# A table of formation energy, volume per atom and density for crystals that contain iridium

Below are calculated values of the formation energy, volume per atom and density for 8 crystals that contain iridium, obtained with r2SCAN in the unnamed plane-wave code.

| crystal | structure | formation energy (eV/atom) | volume per atom (Å³) | density (g/cm³) |
|---|---|---|---|---|
| Ta2Pd5Ir5 | P2/c | -0.352 | 14.92 | 17.2 |
| AgIr | WC type | 0.379 | 15.57 | 16.0 |
| Al2PtIr | Heusler | -0.936 | 13.96 | 13.1 |
| IrWO4 | P-42_1m | -1.494 | 11.07 | 11.0 |
| NiPd2Ir5Si8 | Cm | -0.698 | 14.10 | 10.7 |
| CoIrSi2 | P2_1 | -0.511 | 12.00 | 10.6 |
| Al2CuIr | Cmme | -0.724 | 13.29 | 9.7 |
| Ti3Al3Co2IrRu3 | Imm2 | -0.862 | 13.29 | 8.7 |

AgIr stands out with the highest formation energy, 0.379 eV/atom, whereas the lowest value, -1.494 eV/atom, is found for IrWO4. The formation energy tends to follow the volume per atom, being higher for most crystals whose volume per atom is larger. Al2PtIr and CoIrSi2 go against this tendency: with a volume per atom of 13.96 Å³, Al2PtIr exceeds CoIrSi2 (12.00 Å³) in this respect, yet its formation energy, -0.936 eV/atom, is lower than that of CoIrSi2, -0.511 eV/atom.